## Calculated densities of states near the Fermi level of crystals that contain selenium

The table lists the densities of states near the Fermi level of 13 crystals that contain selenium, calculated with rev-vdW-DF2 in Quantum ESPRESSO 7.5. The mean atomic mass is taken from the formula rather than from the calculations.

```
crystal	structure	DOS within 0.2 eV of the Fermi level (states/eV per atom)	mean atomic mass (u)
NiSe	P4/nmm	1.12	68.83
HfPtMoSe6	R3	0.80	104.82
Pt2TeSe3	P3m1	0.55	125.78
PtWSe4	P2/m	0.54	115.80
ZrMoTeSe3	P3m1	0.50	91.95
TiMo2Se6	P-3m1	0.43	79.29
GaSe	P6_3/mmc	0.41	74.35
Al3SbSeS2	Cm	0.41	49.40
ZrWSe4	P3m1	0.35	98.49
HfTeSe	P-6m2	0.34	128.35
TaPt2Se4S2	P3m1	0.33	105.68
Cd2Sn2Te3Se	Pmm2	0.21	115.50
AlCuSe2	Amm2	0.20	62.12
```

Sorting the crystals by mean atomic mass reveals no clear pattern in the density of states near the Fermi level.